**Longitudinal speed of sound and Debye temperature of crystals that contain palladium**

For 7 crystals that contain palladium, the table gives the longitudinal speed of sound and Debye temperature as obtained from r2SCAN+rVV10 calculations carried out with VASP.

| crystal | longitudinal speed of sound (km/s) | elastic Debye temperature (K) |
|---|---|---|
| ScPd3 (Cu3Au type) | 5.17 | 354.8 |
| Zr2Pd (I4/mmm) | 5.03 | 315.2 |
| Hf2Pd (I4/mmm) | 4.13 | 264.8 |
| Ag3Pd (P-6m2) | 4.11 | 255.3 |
| HgPd3 (Cu3Au type) | 4.00 | 220.3 |
| Au3Pd (P-6m2) | 3.51 | 179.9 |
| PdBi2 (I4/mmm) | 2.65 | 136.5 |

If we rank the crystals by Debye temperature and then by longitudinal speed of sound, the two rankings are identical. Of the crystals listed, ScPd3 has the highest Debye temperature, 354.8 K, and PdBi2 the lowest, 136.5 K.